### Table of density, mean nearest-neighbour distance and density of states near the Fermi level for crystals of three elements

This entry lists 16 crystals of three elements together with their density, mean nearest-neighbour distance and density of states near the Fermi level, which I obtained from rev-vdW-DF2 calculations in VASP.

| crystal | structure | density (g/cm³) | mean nearest-neighbour distance (Å) | DOS within 0.2 eV of the Fermi level (states/eV per atom) |
|---|---|---|---|---|
| Co2NiSi6 | P-3m1 | 4.96 | 2.2977 | 0.236 |
| Nb2AgRu | P4/mmm | 9.85 | 2.7621 | 0.946 |
| SnTeS | P-6m2 | 5.90 | 2.8817 | 0.457 |
| Hf4CN2 | I-4m2 | 13.28 | 2.2348 | 0.577 |
| Zr2SeS3 | P3m1 | 4.29 | 2.5869 | 0.264 |
| Si4GeC3 | R3m | 3.41 | 1.9571 | 0.246 |
| Hg2SeS | Amm2 | 8.93 | 2.6944 | 0.385 |
| MnSnS3 | R3m | 4.46 | 2.4511 | 0.410 |
| Ag4NCl | P-6m2 | 7.91 | 2.5632 | 0.236 |
| HfPtSe4 | C2/m | 8.11 | 2.5843 | 0.136 |
| Ge2Sb2Te5 | P-3m1 | 6.29 | 3.0024 | 0.105 |
| TaMoO4 | Pm | 7.89 | 2.0531 | 0.309 |
| NbSn2S6 | P-3m1 | 4.46 | 2.5514 | 0.276 |
| TiMo2Se6 | P-3m1 | 6.41 | 2.5535 | 0.425 |
| ZrSnTe4 | P3m1 | 6.30 | 2.9383 | 0.425 |
| TiPtSe4 | C2/m | 7.11 | 2.5530 | 0.297 |

Of all entries, Ge2Sb2Te5 comes out with the largest mean nearest-neighbour distance (3.0024 Å), while Si4GeC3 has the smallest (1.9571 Å). I see no clear relation between the density and the mean nearest-neighbour distance in this table.